# Crystals that contain aluminium and their band gap, transverse speed of sound and Young's modulus

The table lists the band gap, transverse speed of sound and Young's modulus of 6 crystals that contain aluminium. All values were calculated with LDA in GPAW.

| crystal | structure | band gap (eV) | transverse speed of sound (km/s) | Young's modulus (GPa) |
|---|---|---|---|---|
| TiAlCu | I4mm | 0.0 | 3.546 | 181.99 |
| Al4Co3Os | Im-3m | 0.0 | 4.033 | 341.89 |
| TaMnAlIr | F-43m | 0.0 | 3.060 | 333.65 |
| AlTlSe2 | I4/mcm | 0.2 | 1.703 | 49.96 |
| AlInAs2 | R3m | 0.6 | 2.636 | 87.46 |
| GaAlP2 | P-4m2 | 1.4 | 3.898 | 126.41 |

The band gap and the Young's modulus tend to move in opposite directions. A larger band gap usually goes with a lower Young's modulus. GaAlP2 and AlTlSe2 go against this trend. GaAlP2 has the larger band gap of the two, 1.4 eV against 0.2 eV. Yet its Young's modulus is higher: 126.41 GPa against 49.96 GPa.